## Comparing mean nearest-neighbour distance and surface energy across films that contain selenium

This table lists the mean nearest-neighbour distance and surface energy of 16 films that contain selenium. The values were calculated with MACE-MPA-0 in MACE.

| crystal | crystal structure | film | mean nearest-neighbour distance (Å) | surface energy (J/m²) |
|---|---|---|---|---|
| La4Se3N2(100) | Pnnm | 7.2 Å | 2.563 | 0.630 |
| NaLiY2Se4(010) | C2/m | 4.1 Å | 2.644 | 0.563 |
| Cu3SbSe4(100) | I-42m | 8.6 Å | 2.427 | 0.474 |
| Al2Se3(010) | Cc | 10.0 Å | 2.378 | 0.428 |
| InCuSe2(110) | I-42d | 8.2 Å | 2.446 | 0.351 |
| Zn2SeS(11-20) | R3m | 7.8 Å | 2.343 | 0.345 |
| ZrSe2(100) | P2_1/c | 12.8 Å | 2.659 | 0.321 |
| Cd2SeS(11-20) | R3m | 6.4 Å | 2.553 | 0.313 |
| LaSbSe2O(100) | P4/nmm | 4.1 Å | 2.480 | 0.284 |
| Zn3CdHg2Se6(010) | Cm | 6.3 Å | 2.498 | 0.195 |
| Rb2Se(110) | antifluorite | 5.7 Å | 3.386 | 0.182 |
| Sn3Te2Se(11-20) | P-3m1 | 8.7 Å | 2.899 | 0.171 |
| Cd4Te3Se(010) | Cm | 6.9 Å | 2.740 | 0.169 |
| Pb3Se2S(11-20) | P-3m1 | 4.3 Å | 2.791 | 0.165 |
| Ge2TeSe(11-20) | R3m | 4.1 Å | 2.659 | 0.154 |
| PbSe(001) | rock salt | 12.4 Å | 2.896 | 0.153 |

When the mean nearest-neighbour distance is larger, the surface energy is usually lower. Comparing La4Se3N2(100) and Zn2SeS(11-20) shows an exception. The mean nearest-neighbour distance is larger for La4Se3N2(100) (2.563 Å) than for Zn2SeS(11-20) (2.343 Å). The surface energy, however, is higher for La4Se3N2(100) (0.630 J/m²) than for Zn2SeS(11-20) (0.345 J/m²). The surface energy ranges from 0.153 J/m² for PbSe(001) to 0.630 J/m² for La4Se3N2(100). La4Se3N2(100) has a mean nearest-neighbour distance of 2.563 Å, and Cd2SeS(11-20) has 2.553 Å. These are nearly the same. Their values of surface energy, 0.630 J/m² and 0.313 J/m², are clearly different.